Calculated longitudinal speed of sound, mean nearest-neighbour distance and formation energy for crystals of space group P4/mmm

All 10 crystals of space group P4/mmm in the table were run with HSE06 in the unnamed plane-wave code, and the columns give longitudinal speed of sound, mean nearest-neighbour distance and formation energy.

```
crystal,longitudinal speed of sound (km/s),mean nearest-neighbour distance (Å),formation energy (eV/atom)
La2CuAg,3.4,3.23,-0.2143
La2CuAu,3.2,3.23,-0.4759
Y3Zn2Ag,4.3,3.11,-0.3842
Ta3In,4.4,2.87,-0.0270
In2Ru,4.8,2.73,-0.1951
Ta2AlRu3,5.6,2.67,-0.7513
In2Co,4.5,2.65,0.1960
TaAlCu2,5.1,2.60,-0.0883
Ga2Ru,5.6,2.53,-0.4408
Al4Ni3Rh,6.4,2.49,-0.8524
```

The highest longitudinal speed of sound in the table belongs to Al4Ni3Rh at 6.4 km/s, and the lowest to La2CuAu at 3.2 km/s. In general, a higher longitudinal speed of sound goes with a smaller mean nearest-neighbour distance in this table. Ta2AlRu3 goes against this: its longitudinal speed of sound is higher than that of TaAlCu2 (5.6 km/s against 5.1 km/s), yet its mean nearest-neighbour distance is larger, 2.67 Å against 2.60 Å.